### Comparison of point defects in crystals that contain nitrogen by density of states near the Fermi level and change in volume per atom

We calculated the density of states near the Fermi level and change in volume per atom for 8 point defects in crystals that contain nitrogen using PBEsol in Quantum ESPRESSO, and the results are gathered in the table.

| crystal | crystal structure | defect | DOS within 0.4 eV of the Fermi level (states/eV per atom) | change in volume (%) |
|---|---|---|---|---|
| InN | rock salt | 12.5% V | 0.24 | -3.006 |
| NbN | WC type | V-doped, cell of 36 atoms | 0.14 | -1.067 |
| ZrTiN | Pmn2_1 | O-doped, cell of 24 atoms | 0.54 | -0.151 |
| Zr2Hf3N5 | C2/m | 20% O | 0.33 | 0.159 |
| V2N | P-31m | O-doped, cell of 27 atoms | 0.63 | 0.180 |
| ZrHfTiN3 | Imm2 | 6.67% C | 0.37 | 0.540 |
| Al4PN3 | P3m1 | 16.7% C | 0.10 | 0.939 |
| Nb2N | P-31m | 16.7% B | 0.40 | 1.966 |

Of all entries, Nb2N with 16.7% B has the largest change in volume per atom (1.966 %) and InN with 12.5% V has the smallest change in volume per atom (-3.006 %). In this table the density of states near the Fermi level and the change in volume per atom show no clear relation to each other.